Computed surface energy and mean nearest-neighbour distance of films that contain antimony

The table lists 6 films that contain antimony together with their surface energy and mean nearest-neighbour distance. All values were calculated with PET-OMat-S in UPET 0.3.1.

\begin{tabular}{lrrrr}
\hline
crystal & crystal structure & film & surface energy (J/m²) & mean nearest-neighbour distance (Å) \\
\hline
B3Sb2As(100) & Imm2 & 7.2 Å & 1.246 & 2.116 \\
OsSbSe(010) & P2\_1/c & 12.6 Å & 0.966 & 2.504 \\
In3SbP2(010) & Imm2 & 19.4 Å & 0.565 & 2.622 \\
Ga2SbAs(11-20) & R3m & 8.5 Å & 0.437 & 2.528 \\
AlIn2Sb3(11-20) & P3m1 & 9.1 Å & 0.385 & 2.773 \\
GaSb(100) & I-4m2 & 8.2 Å & 0.289 & 2.855 \\
\hline
\end{tabular}

Sorting the rows by surface energy reveals a pattern. Crystals whose surface energy is higher tend to have a mean nearest-neighbour distance that is smaller, though not in every case. The tendency does not hold everywhere. Take In3SbP2(010) and Ga2SbAs(11-20). The surface energy of In3SbP2(010) is 0.565 J/m² and that of Ga2SbAs(11-20) is 0.437 J/m², so In3SbP2(010) has the higher surface energy. Even so, the mean nearest-neighbour distance of In3SbP2(010) is larger than that of Ga2SbAs(11-20), 2.622 Å compared with 2.528 Å. GaSb(100) has the largest mean nearest-neighbour distance in the table, 2.855 Å. At the other end, B3Sb2As(100) has the smallest mean nearest-neighbour distance, 2.116 Å.